**Calculated band gap and lattice parameter a, crystals of space group Pa-3 that contain sulfur**

The table covers 6 crystals of space group Pa-3 that contain sulfur. Their band gap and lattice parameter a were not measured but calculated, using r2SCAN as implemented in the unnamed plane-wave code. The mean atomic mass in the table was not a result of the calculations but followed from the formula.

| crystal | band gap (eV) | a (Å) | mean atomic mass (u) |
|---|---|---|---|
| FeS2 | 0.916 | 5.404 | 40.0 |
| RuS2 | 0.897 | 5.632 | 55.1 |
| ZrS2 | 0.528 | 6.338 | 51.8 |
| TaS2 | 0.000 | 6.061 | 81.7 |
| PdS2 | 0.000 | 5.926 | 56.8 |
| PtS2 | 0.000 | 5.867 | 86.4 |

Where the mean atomic mass was higher, the band gap was mostly smaller. RuS2 and ZrS2 did not fit this. The mean atomic mass of RuS2 was higher (55.1 u against 51.8 u), but its band gap, 0.897 eV, was larger than the 0.528 eV of ZrS2.